I calculated the outward shift of the neighbours, maximum shift of a host atom and defect formation energy of 12 point defects in crystals that contain tungsten with PET-OMat-S+D3(BJ), using UPET, and collected the results in the following table.

| crystal | crystal structure | defect | mean outward shift of neighbours (Å) | max. shift of a host atom (Å) | defect formation energy (eV) |
|---|---|---|---|---|---|
| WMoSe3S | P3m1 | Se-on-W antisite, −2% biaxial strain in the (0001) plane, cell of 24 atoms | 0.10 | 0.16 | 5.13 |
| WMoTe2S2 | Pmn2_1 | S vacancy (site 2 of 2), cell of 23 atoms | 0.10 | 0.14 | 2.97 |
| WMoSe2S2 | P-6m2 | S-on-W antisite, cell of 24 atoms | 0.06 | 0.12 | 4.21 |
| W2Mo2Se5S3 | P3m1 | S-on-Mo antisite (next to 6 Se), cell of 36 atoms | 0.07 | 0.10 | 4.47 |
| W2TeSe3 | P3m1 | W vacancy (next to 6 Se), cell of 23 atoms | -0.03 | 0.07 | 4.32 |
| W3SeS5 | – | S vacancy (site 5 of 5), sheet, cell of 26 atoms | -0.01 | 0.07 | 3.46 |
| WMoS4 | R3m | S vacancy (site 4 of 4), cell of 23 atoms | -0.01 | 0.06 | 3.41 |
| WS2 | P6_3/mmc | W vacancy, cell of 23 atoms | -0.03 | 0.06 | 3.48 |
| WSeS | C2/m | S-on-Se antisite (site 1 of 2), cell of 24 atoms | -0.02 | 0.03 | -0.56 |
| W4SeS7 | Pm | Se-on-S antisite (site 5 of 7), cell of 24 atoms | 0.02 | 0.02 | 0.63 |
| WMo3Se3S5 | P3m1 | W-on-Mo antisite (site 3 of 3), cell of 36 atoms | 0.00 | 0.01 | 0.30 |
| W2Mo2TeS7 | P3m1 | Mo-on-W antisite (next to 6 S), cell of 36 atoms | 0.00 | 0.01 | -0.17 |

Crystals with a higher defect formation energy tended to have a larger maximum shift of a host atom as well. An exception to this was the W vacancy in W2TeSe3: its defect formation energy (4.32 eV) was higher than that of the S vacancy in WMoTe2S2 (2.97 eV), but its maximum shift of a host atom (0.07 Å) was smaller than that of the S vacancy in WMoTe2S2 (0.14 Å). A second departure from the tendency appeared for the W-on-Mo antisite in WMo3Se3S5 against the S-on-Se antisite in WSeS. The higher defect formation energy belonged to the W-on-Mo antisite in WMo3Se3S5 (0.30 eV, compared with -0.56 eV for the S-on-Se antisite in WSeS), but the maximum shift of a host atom we calculated for the W-on-Mo antisite in WMo3Se3S5 (0.01 Å) is smaller than that for the S-on-Se antisite in WSeS (0.03 Å). Of all the crystals in the table, the Se-on-W antisite in WMoSe3S had the highest defect formation energy (5.13 eV), and the S-on-Se antisite in WSeS had the lowest defect formation energy (-0.56 eV). The defects had no charge, and the energies assumed that atoms were exchanged with the pure elements.